**Table of band gap on the k-point mesh and formation energy for crystals of space group Pnma**

Calculations with PBE+U in VASP 6.6.1 gave the band gap on the k-point mesh and formation energy of 19 crystals of space group Pnma shown in the table. Gaps under 0.1 eV are given as zero. The mean atomic mass listed for each crystal follows directly from its formula.

| crystal | gap on the k-point mesh (eV) | mean atomic mass (u) | formation energy (eV/atom) |
|---|---|---|---|
| HoVO3 | 1.93 | 52.77 | -3.31 |
| GdHoOs | 0.00 | 170.80 | -0.17 |
| Eu2TbOs | 0.00 | 163.27 | 0.09 |
| Eu2CrC2 | 0.00 | 75.99 | 0.22 |
| Eu2BN2F | 0.98 | 60.29 | -1.95 |
| MnAlGeO4 | 0.26 | 31.22 | -2.22 |
| EuTlPd | 0.00 | 154.25 | -0.55 |
| GdTlAg2S3 | 1.47 | 96.22 | -1.07 |
| ZrFeAgO4 | 2.28 | 45.56 | -2.27 |
| Gd3CuSi2 | 0.00 | 98.58 | -0.63 |
| EuMnSi | 0.00 | 78.33 | -0.14 |
| Ca2GdGaAs3 | 0.00 | 75.98 | -0.98 |
| NaVRhO4 | 0.00 | 34.41 | -1.92 |
| GdScS3 | 1.77 | 59.68 | -2.28 |
| ErCoO3 | 1.46 | 54.84 | -2.67 |
| VSO5 | 1.84 | 23.29 | -2.10 |
| LuVO3 | 1.96 | 54.78 | -3.33 |
| EuDy2S4 | 1.29 | 86.46 | -2.41 |
| RbNa2FeO3 | 2.71 | 33.61 | -1.69 |

For the 8 entries that contain oxygen, the mean band gap on the k-point mesh is 1.55 eV. It is 0.50 eV for all other entries. Crystals with a higher formation energy tend to have a smaller band gap on the k-point mesh. RbNa2FeO3 and ErCoO3 do not follow this tendency. The formation energy of RbNa2FeO3 is higher (-1.69 eV/atom vs. -2.67 eV/atom), yet its band gap on the k-point mesh is larger than that of ErCoO3 (2.71 eV vs. 1.46 eV).

The data say nothing about whether the crystals can be prepared. Some of them are purely hypothetical.